## Table of density and lattice parameter a for crystals of space group P4/mcc

Calculations with PBEsol in GPAW supplied the density and lattice parameter a shown below for 10 crystals of space group P4/mcc. Mean atomic masses are derived from the formulae, not from the calculations.

```
crystal    density (g/cm³)  a (Å)  mean atomic mass (u)
Sr2ZrTiO6              5.3   5.60                 41.03
Sr2ZrHfO6              6.6   5.73                 54.09
Sr2HfSnO6              7.0   5.69                 56.84
TaSe4                  7.5   5.89                 99.37
TaTe4                  8.1   6.49                138.27
Nb4CoP                 8.4   6.07                 76.92
Hf4NiP                12.8   6.34                133.94
Ta4CoP                14.8   6.08                135.62
Ta4BC                 15.8   5.64                124.44
CoW4P                 16.6   5.83                137.54
```

On the whole, the lattice parameter a is larger where the mean atomic mass is higher. Compared with Sr2ZrHfO6, Ta4BC has the higher mean atomic mass (124.44 u against 54.09 u) and yet the smaller lattice parameter a (5.64 Å against 5.73 Å). Crystals that contain oxygen, 3 in number, show a mean lattice parameter a of 5.67 Å, compared with 6.05 Å for the rest. Of the crystals listed, TaTe4 has the largest lattice parameter a, at 6.49 Å, and Sr2ZrTiO6 the smallest, at 5.60 Å.